## Computed change in volume per atom and distance to the site's neighbours across point defects in crystals that contain palladium

Using VASP 6.6.1 with r2SCAN, we calculated the change in volume per atom and distance to the site's neighbours of 13 point defects in crystals that contain palladium. The results are tabulated here.

| crystal | crystal structure | defect | change in volume (%) | mean distance to neighbours (Å) |
|---|---|---|---|---|
| BaPd5 | P6/mmm | K-doped, cell of 36 atoms | -0.604 | 3.4016 |
| PdPb2 | I4/mcm | Ga-doped, cell of 24 atoms | -1.479 | 3.3482 |
| Ti2Pd | I4/mmm | Hf-doped, cell of 27 atoms | 1.199 | 2.9738 |
| LaAl3Pd2 | P6/mmm | 11.1% In | 2.084 | 2.8103 |
| Pd | fcc | Ag-doped, cell of 27 atoms | 0.503 | 2.7759 |
| PdBi | NiAs type | 12.5% Sb | -1.099 | 2.7403 |
| TiPdPt2Si4 | Pm | 6.25% Sb | 2.220 | 2.7336 |
| GaCdPd10As2 | Pmmm | 10% Ag | 1.383 | 2.6580 |
| PdPtSi2 | Pmc2_1 | 12.5% Ge | 1.244 | 2.6485 |
| SrPdAs | P6_3/mmc | Cd-doped, cell of 24 atoms | 1.380 | 2.5756 |
| Al2Pd | antifluorite | 6.25% Pt | -0.019 | 2.5510 |
| Ni2Pd4Ge3 | Amm2 | 25% Li | -2.931 | 2.5503 |
| Rb2Pd3Se4 | Fddd | Fe-doped, cell of 36 atoms | -0.594 | 2.3917 |

In this set, distance to the site's neighbours and change in volume per atom appear unrelated.